The density and transverse speed of sound of 12 crystals that contain nitrogen were calculated with PET-OMAD-S, using UPET 0.3.1, and are given in the table.

| crystal | density (g/cm³) | transverse speed of sound (km/s) |
|---|---|---|
| Al3P2N (Cmc2_1) | 2.66 | 4.47 |
| B4P3N (Cm) | 3.08 | 6.85 |
| Al4P3N (Pm-3m) | 3.13 | 4.49 |
| Sc3Al2GaN6 (R3) | 3.82 | 4.09 |
| Sc2AlGaB2N6 (Cm) | 3.97 | 4.34 |
| MgZn3Si4N8 (P1) | 4.45 | 5.01 |
| AlGa4InN6 (P3) | 5.91 | 3.93 |
| Ti4NbN5 (C2/m) | 6.17 | 4.93 |
| Ti2MoN3 (I4/mmm) | 6.80 | 4.19 |
| TaNb5CN5 (P3m1) | 9.46 | 3.74 |
| Hf2Mo3N5 (R-3m) | 11.36 | 2.19 |
| Hf3CN2 (I4/mmm) | 13.67 | 3.50 |

Transverse speed of sound tends to be lower where density is higher. One exception: the density of Ti4NbN5 is higher than that of Sc3Al2GaN6, 6.17 g/cm³ against 3.82 g/cm³, yet its transverse speed of sound, 4.93 km/s, is higher than 4.09 km/s. MgZn3Si4N8 and Al3P2N give another counterexample. The density of MgZn3Si4N8, 4.45 g/cm³, is higher than the 2.66 g/cm³ of Al3P2N, while the transverse speed of sound of MgZn3Si4N8, 5.01 km/s, is higher than the 4.47 km/s of Al3P2N. The density of Hf3CN2, 13.67 g/cm³, is the highest in the table. That of Al3P2N, 2.66 g/cm³, is the lowest. Density is almost the same for B4P3N and Al4P3N, 3.08 g/cm³ and 3.13 g/cm³, while transverse speed of sound differs clearly: 6.85 km/s against 4.49 km/s.

These results do not tell whether every crystal here can be made, and some exist only on paper.